The table below lists the density of states near the Fermi level and net spin moment per atom of 13 crystals of space group F-43m, calculated with r2SCAN in VASP 6.6.1. All structures were first relaxed with PBEsol and then used unchanged in the calculations. The mean atomic mass is derived from the formula alone and is included for reference.

| crystal | DOS within 0.2 eV of the Fermi level (states/eV per atom) | net moment per atom (μB) | mean atomic mass (u) |
|---|---|---|---|
| KLaNbRuO6 | 0.27 | 0.10 | 46.8 |
| SrCaTaRuO6 | 0.28 | 0.10 | 50.6 |
| CrFeCoGe | 0.53 | 0.75 | 59.9 |
| Mn2CoGe | 1.18 | 1.78 | 60.4 |
| MnFeCoGe | 0.52 | 1.01 | 60.6 |
| AlCoNiRu | 0.70 | 0.69 | 61.4 |
| YZrFe4 | 0.36 | 1.13 | 67.3 |
| CoNi2Pd | 0.82 | 0.91 | 70.7 |
| GdScFe4 | 0.84 | 2.43 | 70.9 |
| MnInFeCo | 1.03 | 1.73 | 71.1 |
| CoCuAgSn | 0.29 | 0.40 | 87.3 |
| HfCoNiRu | 0.41 | 0.69 | 99.3 |
| ErYInCd | 1.42 | 0.76 | 120.8 |

Averaged over the 4 crystals that contain ruthenium, the net spin moment per atom is 0.39 μB. The remaining crystals average 1.21 μB. As a rule, though not in every case, the net spin moment per atom is larger where the density of states near the Fermi level is higher. Compare AlCoNiRu with YZrFe4: the former has the higher density of states near the Fermi level, at 0.70 states/eV per atom against 0.36 states/eV per atom, but its net spin moment per atom of 0.69 μB is smaller than the 1.13 μB of YZrFe4.